This table collects calculated work function and surface energy for 10 films that contain cobalt, obtained with PBE in GPAW 26.7.0.

| crystal | crystal structure | film | work function (eV) | surface energy (J/m²) |
|---|---|---|---|---|
| CoPt(110) | P4/mmm | 9.5 Å | 5.1 | 2.2 |
| AlCo(110) | CsCl type | 10.1 Å | 4.9 | 2.1 |
| Al2CoRu(110) | Heusler | 10.4 Å | 4.7 | 2.3 |
| CoNiCu(110) | I4mm | 7.1 Å | 4.7 | 2.1 |
| FeCo3(110) | P4/mmm | 5.3 Å | 4.6 | 2.5 |
| FeCoN(100) | Pmn2_1 | 4.2 Å | 4.5 | 1.6 |
| CoSbS(010) | Pmn2_1 | 9.7 Å | 4.3 | 1.3 |
| CoAg(11-20) | R-3m | 5.4 Å | 4.2 | 1.1 |
| NaCoO2(11-20) | R-3m | 8.8 Å | 3.3 | 1.6 |
| Sr2CoH6(111) | Fm-3m | 12.9 Å | 1.3 | 0.5 |

The largest work function in the table belongs to CoPt(110) (5.1 eV), the smallest to Sr2CoH6(111) (1.3 eV). As a tendency, the surface energy grows with the work function across these crystals. Against this tendency, AlCo(110) combines a larger work function than FeCo3(110) (4.9 eV against 4.6 eV) with a surface energy that is lower (2.1 J/m² against 2.5 J/m²).